## Computed formation energy and bulk modulus for crystals that contain arsenic

For 6 crystals that contain arsenic, we calculated the formation energy and bulk modulus. The calculations used MACE-MPA-0 and were carried out in MACE 0.3.16. The mean atomic mass is not a computed result. It follows directly from each formula.

| crystal | structure | formation energy (eV/atom) | mean atomic mass (u) | bulk modulus (GPa) |
|---|---|---|---|---|
| Ga5As4P | I-4m2 | -0.3630 | 68 | 69 |
| AlAs | rock salt | -0.2163 | 51 | 82 |
| YAs3O8 | Cm | -1.6916 | 37 | 71 |
| B6Sb5As | Cm | 0.3307 | 62 | 118 |
| In3SbAs2 | P3m1 | -0.1836 | 103 | 46 |
| Al2In3As4P | R3m | -0.3217 | 73 | 63 |

- The bulk modulus spans a range from 46 GPa for In3SbAs2 to 118 GPa for B6Sb5As.
- Crystals with a higher mean atomic mass tend to have a lower bulk modulus.
- Compare B6Sb5As with YAs3O8. The mean atomic mass is 62 u for B6Sb5As and 37 u for YAs3O8. The bulk modulus is 118 GPa for B6Sb5As and 71 GPa for YAs3O8. So B6Sb5As has the higher mean atomic mass but the higher bulk modulus.